# Silicon vacancies: maximum shift of a host atom and outward shift of the neighbours

Listed are 10 silicon vacancies. For each, maximum shift of a host atom and outward shift of the neighbours were calculated with r2SCAN, using the unnamed plane-wave code.

```
crystal   crystal structure                                                     defect  max. shift of a host atom (Å)  mean outward shift of neighbours (Å)
Si2GeN4                Imma                 Si vacancy (4-fold site), cell of 55 atoms                          0.260                                  0.23
Si4Ge3Sn               P3m1       Si vacancy (next to 1 Ge and 3 Sn), cell of 31 atoms                          0.253                                 -0.24
MgSiO3                  R3c                               Si vacancy, cell of 39 atoms                          0.337                                  0.22
Nb2Si3C5               Imm2                 Si vacancy (site 1 of 2), cell of 29 atoms                          0.440                                  0.34
Si6Ge3Sn                R3m                 Si vacancy (site 4 of 6), cell of 29 atoms                          0.250                                 -0.19
W2MoSi6                C2/m  Si vacancy (next to 2 Mo, 5 Si and 3 W), cell of 26 atoms                          0.105                                 -0.01
Si11Ge3                  Cm               Si vacancy (site 10 of 11), cell of 55 atoms                          0.416                                 -0.23
CoNiSi4              P4/mmm                               Si vacancy, cell of 23 atoms                          0.038                                  0.00
Sr3CaSi8                R32                 Si vacancy (site 2 of 2), cell of 23 atoms                          0.406                                 -0.03
W3MoSi8                Cmmm  Si vacancy (next to 3 Mo, 5 Si and 2 W), cell of 35 atoms                          0.148                                 -0.02
```

The largest value of outward shift of the neighbours belongs to the Si vacancy in Nb2Si3C5 (0.34 Å), the smallest to the Si vacancy in Si4Ge3Sn (-0.24 Å). The values of outward shift of the neighbours give no clear indication of maximum shift of a host atom here. Mean outward shift of the neighbours: -0.11 Å for the 4 crystals that contain germanium, 0.08 Å for the rest.